This section looks at 7 films that contain boron. For each of them, the mean nearest-neighbour distance, band gap and electron affinity were calculated with PBEsol, using VASP 6.6.1.

| crystal | crystal structure | film | mean nearest-neighbour distance (Å) | band gap (eV) | electron affinity (eV) |
|---|---|---|---|---|---|
| BN(110) | – | 8 Å, B at the surface | 1.51 | 2.3 | 4.3 |
| AlBN2(11-20) | P3m1 | 5.7 Å | 1.55 | 2.3 | 2.8 |
| AlB3PN3(010) | Cm | 7.0 Å | 1.55 | 0.9 | 4.2 |
| AlGaB2N4(010) | Cm | 7.1 Å | 1.61 | 2.1 | 3.2 |
| Al2InB3N6(11-20) | – | 9 Å, In at the surface | 1.61 | 0.8 | 3.4 |
| B2CS(11-20) | R3m | 5.8 Å | 1.62 | 0.5 | 4.2 |
| BAs(110) | zinc blende | 6.8 Å | 2.02 | 0.4 | 4.9 |

Crystals with a larger band gap mostly have a smaller mean nearest-neighbour distance, although this is a tendency and not a strict rule. AlGaB2N4(010) and AlB3PN3(010) go against this tendency. AlGaB2N4(010) has the larger band gap of the two (2.1 eV against 0.9 eV), but its mean nearest-neighbour distance (1.61 Å) is larger than that of AlB3PN3(010) (1.55 Å).